**Table of maximum atomic spin moment, volume per atom and formation energy for crystals of space group R-3m**

Each row holds one of 10 crystals of space group R-3m. The columns give maximum atomic spin moment, volume per atom and formation energy. The values come from calculations with PBE in VASP 6.6.1.

| crystal | max. spin moment of an atom (μB) | volume per atom (Å³) | formation energy (eV/atom) |
|---|---|---|---|
| LaInFeCu4 | 2.5 | 16.6 | -0.113 |
| YSc2Cr9 | 0.0 | 14.8 | 0.202 |
| Y2Mn5Fe6Co6 | 2.0 | 12.8 | -0.015 |
| Fe7Re2Mo4 | 1.6 | 12.7 | -0.029 |
| Ti3Cr2Al2C3 | 0.0 | 12.1 | -0.506 |
| LiFe6Si4 | 1.8 | 11.9 | -0.367 |
| V2Mn2Co11Ge5 | 3.2 | 11.8 | -0.210 |
| Cr5Ga2B3 | 0.3 | 11.0 | -0.099 |
| Ti2V6C5 | 0.0 | 10.9 | -0.554 |
| VCoN2 | 1.1 | 8.5 | -0.277 |

The maximum atomic spin moment does not follow the volume per atom in any clear way here. The volume per atom hardly separates LiFe6Si4 (11.9 Å³) from V2Mn2Co11Ge5 (11.8 Å³). The maximum atomic spin moment does, at 1.8 μB against 3.2 μB.

Volumes from PBE tend to be slightly too large. The resulting densities are slightly too low.